The lattice parameter a and elastic constant C12 shown here for 13 crystals with the antifluorite structure were not measured but calculated, with SevenNet-l3i5 as implemented in SevenNet 0.13.0.

\begin{tabular}{lrr}
\hline
crystal & a (Å) & C12 (GPa) \\
\hline
Sr2Si & 7.69 & 15.2 \\
Ti2Ni & 5.83 & 65.4 \\
Cu2Se & 5.81 & 85.2 \\
Cu2Te & 6.15 & 86.9 \\
Ca2Si & 7.17 & 17.5 \\
Al2Mo & 6.13 & 75.7 \\
Mg2Si & 6.36 & 40.8 \\
Ni2Si & 5.31 & 123.6 \\
Co2Si & 5.25 & 141.4 \\
Ba2Si & 8.07 & 12.9 \\
Cu2S & 5.55 & 102.2 \\
V2Ni & 5.55 & 134.5 \\
Pt2Si & 5.74 & 203.3 \\
\hline
\end{tabular}

In most cases, a larger lattice parameter a was accompanied by a lower elastic constant C12. A comparison of Pt2Si and Ni2Si gave a contrary result: Pt2Si had a larger lattice parameter a (5.74 Å, against 5.31 Å for Ni2Si), but its elastic constant C12 was higher (203.3 GPa, against 123.6 GPa). Another exception involved Cu2Te and Ti2Ni. Although Cu2Te had the larger lattice parameter a, at 6.15 Å against 5.83 Å for Ti2Ni, its elastic constant C12 of 86.9 GPa was higher than the 65.4 GPa found for Ti2Ni. Of the crystals in the table, Pt2Si had the highest elastic constant C12, at 203.3 GPa, and Ba2Si the lowest, at 12.9 GPa.